The following table contains calculated values of the density of states near the Fermi level and work function for 7 films with (311) faces. The calculations were carried out in VASP with PBEsol.

| crystal | crystal structure | film | DOS within 0.2 eV of the Fermi level (states/eV per atom) | work function (eV) |
|---|---|---|---|---|
| Co2Pd7(311) | – | 10 Å, Co at the surface | 1.5 | 4.64 |
| Co3Rh(311) | Cu3Au type | 4.3 Å | 1.3 | 4.78 |
| PtRh4(311) | – | 11 Å, Pt at the surface | 1.4 | 5.43 |
| Cu2Pd7(311) | – | 10 Å, Cu at the surface | 1.7 | 4.88 |
| FeNi3(311) | Cu3Au type | 5.3 Å | 1.1 | 4.63 |
| Al2Pd(311) | antifluorite | 5.3 Å | 0.6 | 4.47 |
| Au(311) | fcc | 8.6 Å | 0.3 | 5.15 |

PtRh4(311) is found to have the largest work function in the table (5.43 eV), while Al2Pd(311) has the smallest (4.47 eV). No consistent connection is found between the density of states near the Fermi level and the work function of the crystals listed. The 3 crystals that contain palladium have a mean work function of 4.66 eV, the others one of 5.00 eV.